### Calculated maximum shift of a host atom and defect formation energy of point defects in crystals that contain scandium

Listed in this table are 14 point defects in crystals that contain scandium, together with their maximum shift of a host atom and defect formation energy. All values were calculated with MACE-MPA-0+D3(BJ) using MACE.

| crystal | crystal structure | defect | max. shift of a host atom (Å) | defect formation energy (eV) |
|---|---|---|---|---|
| YScAlInN4 | P2/m | Sc vacancy, cell of 31 atoms | 0.117 | 6.57 |
| Sc2GaN3 | P-3m1 | Li interstitial, −0.5% biaxial strain in the (0001) plane, cell of 25 atoms | 0.224 | 2.19 |
| ScAlN2 | R-3m | Sc vacancy, +2% biaxial strain in the (0001) plane, cell of 31 atoms | 0.106 | 8.18 |
| Sc3InN4 | R-3m | Sc vacancy (site 1 of 2), cell of 31 atoms | 0.121 | 7.75 |
| Y2Sc3AlN6 | C2/m | Sc vacancy (site 2 of 2), cell of 35 atoms | 0.217 | 8.14 |
| ScAlIn2O6 | P-6m2 | O vacancy (next to 3 Al), cell of 39 atoms | 0.196 | 5.98 |
| YSc2InN4 | P4mm | In vacancy, cell of 31 atoms | 0.151 | 3.03 |
| MgSc2S4 | spinel | Sc vacancy, cell of 27 atoms | 0.866 | 7.34 |
| ScBiTeO2 | Fmm2 | Bi-on-Sc antisite, −2% biaxial strain in the (110) plane, cell of 25 atoms | 0.094 | 4.77 |
| Sc4SnO8 | C2/m | O vacancy (next to 2 Sc and 1 Sn), cell of 25 atoms | 0.335 | 4.95 |
| ScAlGa2N4 | P-42m | Ga interstitial, cell of 33 atoms | 1.087 | 4.09 |
| ScAl2GaO6 | Cm | Al vacancy (site 1 of 2), cell of 29 atoms | 0.353 | 12.90 |
| YSc2N3 | Pmmm | Sc-on-Y antisite, cell of 24 atoms | 0.069 | -0.72 |
| YScAlN3 | P3m1 | Al vacancy, cell of 23 atoms | 0.212 | 7.19 |

- For the crystals listed, knowledge of the maximum shift of a host atom gives little indication of the defect formation energy.
- The largest maximum shift of a host atom in the table belongs to the Ga interstitial in ScAlGa2N4 (1.087 Å). The smallest is that of the Sc-on-Y antisite in YSc2N3 (0.069 Å).
- A mean maximum shift of a host atom of 0.555 Å is found for the 3 crystals that contain gallium, and one of 0.226 Å for all other crystals in the table.

The energies given here are for neutral defects and assume exchange of atoms with the pure elements.